For 10 crystals of space group P2/m, the densities of states near the Fermi level given here come from LDA calculations run in FLEUR MaX-R8.1. Before these calculations, all structures had been relaxed with PBEsol. The mean atomic mass is not a calculated result but follows from the formula.

| crystal | DOS within 0.2 eV of the Fermi level (states/eV per atom) | mean atomic mass (u) |
|---|---|---|
| Au3SnSb | 0.336 | 166.28 |
| InAu3Sb | 0.360 | 165.50 |
| NbW3 | 0.390 | 161.11 |
| CuAgAu2Sn4 | 0.334 | 130.02 |
| CoCu2AuSn4 | 0.499 | 107.23 |
| TiNbCu2 | 0.822 | 66.97 |
| AlNiCu2 | 0.442 | 53.19 |
| HfTi2NbN4 | 0.414 | 52.89 |
| Ti4Si3Ge | 0.520 | 43.54 |
| MgAl | 0.453 | 25.64 |

The density of states near the Fermi level of TiNbCu2, 0.822 states/eV per atom, is the highest density of states near the Fermi level listed, while that of CuAgAu2Sn4, 0.334 states/eV per atom, is the lowest density of states near the Fermi level. A higher mean atomic mass generally goes with a lower density of states near the Fermi level across these crystals. The tendency does not hold for CoCu2AuSn4 and HfTi2NbN4. With a higher mean atomic mass (107.23 u against 52.89 u), CoCu2AuSn4 still has a higher density of states near the Fermi level (0.499 states/eV per atom against 0.414 states/eV per atom).